### Change in volume per atom, substitution energy and distance to the site's neighbours for a set of bismuth-doped crystals

Below are change in volume per atom, substitution energy and distance to the site's neighbours for 10 bismuth-doped crystals, as obtained from calculations with SevenNet-0+D3(BJ) in SevenNet.

\begin{tabular}{lrrrrr}
\hline
crystal & crystal structure & defect & change in volume (\%) & substitution energy (eV) & mean distance to neighbours (Å) \\
\hline
CuInS2 & I-42d & Bi-doped, cell of 32 atoms & 1.43 & 1.234 & 2.6761 \\
Mg7ZnS8 & Cmmm & Bi-doped, cell of 48 atoms & 2.16 & 3.346 & 2.7394 \\
Ga4TeSeS2 & P3m1 & Bi-doped, cell of 32 atoms & -0.60 & 0.786 & 2.7767 \\
Sn2SeS3 & Pmc2\_1 & Bi-doped, cell of 24 atoms & 1.94 & 0.998 & 2.9998 \\
TiSn2Se3S3 & P3m1 & Bi-doped, cell of 36 atoms & 1.00 & 0.988 & 2.7668 \\
CaMgSi2O6 & C2/c & Bi-doped, cell of 40 atoms & 6.19 & 5.966 & 2.3498 \\
SiS2 & P2\_1/c & Bi-doped, cell of 36 atoms & 3.58 & 2.048 & 2.6625 \\
GaIn3TeSe3 & P3m1 & Bi-doped, cell of 32 atoms & 2.05 & 1.721 & 2.8928 \\
K2BaMgP2O8 & P-3m1 & Bi-doped, cell of 42 atoms & 5.12 & 8.475 & 1.9946 \\
ZnS & P6\_3mc & Bi-doped, cell of 32 atoms & 2.82 & 3.345 & 2.5577 \\
\hline
\end{tabular}

The data show a tendency for change in volume per atom to increase with substitution energy: entries with a higher substitution energy mostly have a larger change in volume per atom. Compared with Bi-doped SiS2, Bi-doped Mg7ZnS8 has a higher substitution energy (3.346 eV against 2.048 eV) but a smaller change in volume per atom (2.16 % against 3.58 %), contrary to the tendency. The energies below are for neutral defects and assume that atoms are exchanged with the pure elements.